### Calculated minimum direct gap, electron affinity and ionisation energy for films with (001) faces

Below are the minimum direct gap, electron affinity and ionisation energy of 13 films with (001) faces. Each value comes from an HSE06@PBE calculation carried out in GPAW 26.7.0. The calculations use crystal structures that had already been relaxed with another method, LDA.

```
crystal	crystal structure	film	minimum direct gap (eV)	electron affinity (eV)	ionisation energy (eV)
RbF(001)	rock salt	8.2 Å	6.93	0.7	7.5
NaF(001)	rock salt	11.3 Å	7.85	0.8	8.7
Ba2SnO4(001)	I4/mmm	6.6 Å	3.94	1.0	4.9
MgO(001)	rock salt	6.2 Å	5.11	1.4	6.5
Na4Br2O(001)	I4/mmm	14.5 Å	3.77	1.7	5.4
HfO2(001)	rutile	6.4 Å	5.89	1.8	7.7
MgSiO3(001)	Pnma	4.8 Å	5.31	2.2	7.4
Ta2O5(001)	C2/m	6.9 Å	4.59	3.1	7.6
SiO2(001)	P4_32_12	8.6 Å	5.71	3.6	9.3
AlGaInN3(001)	P2_1	9.8 Å	2.92	4.0	6.9
TaNO(001)	P2_1/c	10.1 Å	3.11	4.6	7.6
AlGaO3(001)	C2/m	22.0 Å	3.59	4.7	8.1
ZnSnO3(001)	C2/m	17.4 Å	3.14	6.0	9.1
```

The largest minimum direct gap belongs to NaF(001) (7.85 eV) and the smallest to AlGaInN3(001) (2.92 eV). Crystals with a larger minimum direct gap tend to have a smaller electron affinity. Not every pair fits, however. Compared with Ba2SnO4(001), SiO2(001) has the larger minimum direct gap, 5.71 eV against 3.94 eV, and still its electron affinity of 3.6 eV is larger than the 1.0 eV of Ba2SnO4(001). Averaged over the 10 crystals that contain oxygen, the minimum direct gap comes to 4.42 eV. For the remaining crystals the mean is 5.90 eV.